A table of density and volume per atom for crystals that contain aluminium

Here we look at 12 crystals that contain aluminium. For each one, the table gives the density and volume per atom as calculated with vdW-DF3-opt2 using Quantum ESPRESSO 7.5.

\begin{tabular}{lrrr}
\hline
crystal & structure & density (g/cm³) & volume per atom (Å³) \\
\hline
AlP & rock salt & 3.0 & 16.242 \\
AlBPN & P3m1 & 3.0 & 11.559 \\
AlB2 & P6/mmm & 3.1 & 8.546 \\
AlBN2 & P3m1 & 3.3 & 8.326 \\
Ti2Al & P6\_3/mmc & 4.2 & 16.251 \\
AlGaSbP & P3m1 & 4.2 & 24.587 \\
Al3B3Sb2PN3 & P31m & 4.4 & 13.452 \\
AlWS4 & C2/m & 5.2 & 18.175 \\
Al3Co4SiGe4 & I-42m & 6.1 & 14.416 \\
AlPbTe3 & P-31m & 6.5 & 31.723 \\
AlWO4 & Cmmm & 7.6 & 10.067 \\
AlPd & CsCl type & 7.7 & 14.306 \\
\hline
\end{tabular}

A quick scan shows that the volume per atom ranges from 8.326 Å³ for AlBN2 up to 31.723 Å³ for AlPbTe3. In this set of crystals, the volume per atom does not tell us much about the density. The two show no clear connection.

Remember that density equals mean atomic mass over volume per atom. For masses in u and volumes in Å³, the factor 1.6605 converts this ratio to g/cm³. The 4 crystals that contain boron have a mean volume per atom of 10.471 Å³. For the others, the mean is 18.221 Å³.